With the unnamed code, the band gaps were computed at the r2SCAN+rVV10 level for 11 crystals of three elements, which are collected in the following table. The geometries are those obtained from an earlier relaxation with HSE06. The mean atomic mass is not a calculated result but follows directly from the chemical formula.

| crystal | structure | mean atomic mass (u) | band gap (eV) |
|---|---|---|---|
| NiMoO4 | Cmcm | 36.44 | 2.4 |
| BiFeO3 | R3c | 62.56 | 1.9 |
| NiWO4 | P2/c | 51.09 | 1.8 |
| CoAs2O6 | P-31m | 33.86 | 1.8 |
| Lu2NiO4 | I4/mmm | 67.52 | 1.4 |
| SnPb3O6 | R-3 | 83.63 | 1.2 |
| La2NiO4 | I4/mmm | 57.22 | 1.2 |
| Y2NiO4 | I4/mmm | 42.93 | 1.1 |
| SnPb6Te7 | R-3m | 161.08 | 0.9 |
| Ga2GeTe | I-42d | 84.92 | 0.6 |
| SnPb6Se7 | R-3m | 136.76 | 0.4 |

Of all entries, NiMoO4 has the largest band gap, at 2.4 eV, and SnPb6Se7 the smallest, at 0.4 eV. For most crystals in the table, a larger band gap is accompanied by a lower mean atomic mass. Against this tendency, the mean atomic mass of BiFeO3 (62.56 u) is higher than that of Y2NiO4 (42.93 u), even though the band gap of BiFeO3 (1.9 eV) is larger than that of Y2NiO4 (1.1 eV).